The following table holds the energy above the bulk and mean nearest-neighbour distance of 15 sheets that contain sulfur. All values come from calculations with PBE+D3(BJ) in VASP 6.6.1.

```
crystal	form	energy above the bulk (J/m²)	mean nearest-neighbour distance (Å)
TiPtTe3S	single layer	0.6	2.54
Hf4Te3Se4S	single layer	0.4	2.67
Hf3Te2SeS3	2 layers	0.4	2.63
As4Se3S3	3 layers	0.5	2.43
HfSn3Se4S4	single layer	0.3	2.62
Pt2TeS	2 layers	1.0	2.47
MgAlGaS4	2 layers	0.9	2.33
ZnIn2S4	2 layers	0.7	2.44
HfSeS	2 layers	0.4	2.58
CoSO	2 layers	0.7	2.02
GaIn5Se4S2	single layer	0.3	2.55
Mo2Se3S	3 layers	0.6	2.46
Hf2TaSeS5	2 layers	0.5	2.51
WS2	4 layers	0.6	2.41
HfSnTe2S2	single layer	0.3	2.66
```

Among the crystals, Hf4Te3Se4S reaches the largest mean nearest-neighbour distance with 2.67 Å, while CoSO shows the smallest mean nearest-neighbour distance with 2.02 Å. In most cases a larger mean nearest-neighbour distance comes with a lower energy above the bulk. A case that does not fit is the comparison of Pt2TeS (mean nearest-neighbour distance 2.47 Å, energy above the bulk 1.0 J/m²) with WS2 (mean nearest-neighbour distance 2.41 Å, energy above the bulk 0.6 J/m²), where the larger mean nearest-neighbour distance is accompanied by a higher energy above the bulk. Pt2TeS and Mo2Se3S have nearly the same mean nearest-neighbour distance (2.47 Å and 2.46 Å), but clearly different values of the energy above the bulk (1.0 J/m² and 0.6 J/m²).